# Calculated lattice parameter c and lattice parameter b of crystals of space group P2/m that contain platinum

For 6 crystals of space group P2/m that contain platinum, the lattice parameter c and lattice parameter b were calculated with LAK, using VASP 6.6.1, and the results are collected in the following table. No calculation is needed for the mean atomic mass, which is determined by the formula of each crystal.

```
crystal,c (Å),b (Å),mean atomic mass (u)
PtIr3,4.68,4.796,192.9
AlAgPt2W12,7.15,5.034,170.7
Ta12AlAgPt2,7.43,5.234,168.5
AlAgPt2Mo12,7.16,5.057,104.8
Nb12AlAgPt2,7.48,5.273,102.5
Al3Pt,4.91,4.519,69.0
```

On the whole, a larger lattice parameter b is accompanied by a larger lattice parameter c, though some exceptions occur. An exception to this is found in PtIr3 and Al3Pt. The lattice parameter b of PtIr3 is larger (4.796 Å against 4.519 Å), yet its lattice parameter c is smaller, at 4.68 Å compared with 4.91 Å.